Using r2SCAN in VASP 6.6.1, mean nearest-neighbour distance, formation energy and density of states near the Fermi level were calculated for 10 crystals of space group I4/mmm, and the table gives the results.

\begin{tabular}{lrrr}
\hline
crystal & mean nearest-neighbour distance (Å) & formation energy (eV/atom) & DOS within 0.2 eV of the Fermi level (states/eV per atom) \\
\hline
TiTa2Mo2C5 & 2.153 & -0.49 & 0.399 \\
SrSnBi2 & 3.445 & -0.38 & 0.543 \\
Nd2CuO4 & 2.166 & -2.80 & 1.238 \\
LiCu2P2 & 2.369 & -0.39 & 0.185 \\
Hf4NbN5 & 2.219 & -1.84 & 0.278 \\
Zn2SnO3 & 2.106 & -1.08 & 0.110 \\
Hf2NbC3 & 2.262 & -1.03 & 0.217 \\
Ni8W & 2.480 & -0.01 & 1.171 \\
Lu2CuO4 & 2.078 & -2.93 & 0.095 \\
TiMo2 & 2.698 & -0.15 & 0.769 \\
\hline
\end{tabular}

A tendency is clear: where the mean nearest-neighbour distance is larger, the formation energy is mostly higher too. Against the trend, the formation energy of SrSnBi2 (-0.38 eV/atom) is lower than that of Ni8W (-0.01 eV/atom), even though the mean nearest-neighbour distance of SrSnBi2 is larger, 3.445 Å against 2.480 Å.

Likewise, Nd2CuO4 has a larger mean nearest-neighbour distance than Zn2SnO3 (2.166 Å vs. 2.106 Å), and still the formation energy of Nd2CuO4, -2.80 eV/atom, is lower than that of Zn2SnO3, -1.08 eV/atom. The formation energy is highest for Ni8W (-0.01 eV/atom) and lowest for Lu2CuO4 (-2.93 eV/atom).